### Computed elastic constant C44, elastic constant C11 and volume per atom of crystals of space group Pm-3m

Below are 9 crystals of space group Pm-3m with their elastic constant C44, elastic constant C11 and volume per atom. The values were calculated with r2SCAN, using VASP 6.6.1. For completeness: the mean atomic mass is derived from the formula alone.

```
crystal  C44 (GPa)  mean atomic mass (u)  C11 (GPa)  volume per atom (Å³)
Ti4C3N       206.3                  30.2     559.77                  9.98
Sc3AlC        86.4                  34.8     232.46                 18.34
ZrV3C4       182.8                  36.5     565.59                 10.03
K3SeF         12.3                  43.1      59.44                 26.46
Zr3TiN4      136.5                  47.2     556.57                 11.55
Sc3InB        55.3                  52.1     174.21                 20.60
Sc3SnC        82.5                  53.1     235.74                 18.60
Y3GaP4        34.1                  57.5     186.73                 22.11
Hf3CrN4      152.4                  80.4     571.67                 11.12
```

Ti4C3N has the highest elastic constant C44 in the table (206.3 GPa). The lowest elastic constant C44 belongs to K3SeF (12.3 GPa). Ranking the crystals by elastic constant C44 gives the ranking by volume per atom turned upside down, with no exceptions. Split the table by whether the crystals contain nitrogen: the 3 that do average 165.1 GPa in elastic constant C44, the others 75.6 GPa.